This entry covers 8 crystals of three elements. Their Debye temperature and volume per atom were calculated with PBEsol, using Quantum ESPRESSO 7.5.

| crystal | elastic Debye temperature (K) | volume per atom (Å³) |
|---|---|---|
| La4BiSb3 (Pm-3m) | 214.73 | 33.9 |
| B4PN3 (Cm) | 1482.10 | 7.3 |
| Y2ScN3 (Immm) | 685.31 | 13.3 |
| SrCrO3 (cubic perovskite) | 664.87 | 10.8 |
| Sc3GaO (Pm-3m) | 530.56 | 15.9 |
| TaRuP (half-Heusler) | 342.64 | 16.2 |
| Cs3NbO8 (I-42m) | 201.15 | 18.4 |
| YHf2B6 (R-3m) | 745.46 | 10.4 |

The Debye temperature is highest for B4PN3, with 1482.10 K. It is lowest for Cs3NbO8, with 201.15 K. The volume per atom tends to fall as the Debye temperature rises. Some crystals do not follow this. La4BiSb3 and Cs3NbO8 do not fit the tendency. The Debye temperature is 214.73 K for La4BiSb3 and 201.15 K for Cs3NbO8. The volume per atom is 33.9 Å³ for La4BiSb3 and 18.4 Å³ for Cs3NbO8, so the volume per atom of La4BiSb3 is larger.